Results for crystals of space group P4/mmm that contain oxygen: volume per atom, formation energy and band gap

For 8 crystals of space group P4/mmm that contain oxygen, volume per atom, formation energy and band gap were calculated with r2SCAN+rVV10 in the unnamed plane-wave code. The table sums up what came out.

```
crystal	volume per atom (Å³)	formation energy (eV/atom)	band gap (eV)
Ca3CdO4	13.42	-2.797	2.38
HfNbPb2O6	13.64	-2.483	0.00
Sr2HfNbO6	13.47	-3.390	0.00
Ba2TaBiO6	15.66	-2.665	0.00
SrHf3O6	13.51	-2.923	0.00
Ca3HgO4	13.77	-2.557	0.48
CaTi2PbO6	11.72	-3.019	2.34
BaHfAl2O6	10.34	-3.213	2.53
```

In most cases a larger volume per atom goes along with a smaller band gap. Ca3HgO4 goes against this: its volume per atom is larger than that of Sr2HfNbO6 (13.77 Å³ against 13.47 Å³), yet its band gap is larger (0.48 eV against 0.00 eV).

The volume per atom hardly differs between Ca3CdO4 (13.42 Å³) and SrHf3O6 (13.51 Å³), while the band gap clearly does (2.38 eV and 0.00 eV). The largest volume per atom in the table belongs to Ba2TaBiO6, at 15.66 Å³, and the smallest to BaHfAl2O6, at 10.34 Å³.

One caveat: not all of these crystals are known to be makeable, and calculations of this kind do not settle that. Some are paper-only.